### Computed ionisation energy, minimum direct gap and electron affinity of films that contain gallium

For 6 films that contain gallium, the ionisation energy, minimum direct gap and electron affinity given here come from RPBE+D3 calculations run in GPAW. The crystal structures were relaxed beforehand with PBEsol.

```
crystal,crystal structure,film,ionisation energy (eV),minimum direct gap (eV),electron affinity (eV)
GaAlAs2(11-20),R3m,6.0 Å,4.990,0.450,4.704
GaIn2Sb3(11-20),P3m1,6.8 Å,4.347,0.576,4.172
GaInAsN(11-20),P3m1,7.5 Å,4.973,0.668,4.308
GaP(11-20),wurtzite,5.7 Å,5.527,1.560,4.346
GaInSbN(11-20),P3m1,3.9 Å,4.654,1.575,3.079
Ga2O3(0001),R-3c,9.0 Å,6.905,2.977,3.963
```

The electron affinity of GaAlAs2(11-20), 4.704 eV, is the largest electron affinity listed, while that of GaInSbN(11-20), 3.079 eV, is the smallest electron affinity. A larger electron affinity generally goes with a smaller minimum direct gap across these crystals. The tendency does not hold for GaP(11-20) and GaIn2Sb3(11-20). With a larger electron affinity (4.346 eV against 4.172 eV), GaP(11-20) still has a larger minimum direct gap (1.560 eV against 0.576 eV). For the 3 crystals that contain indium, the mean electron affinity comes to 3.853 eV, while the other crystals give 4.338 eV.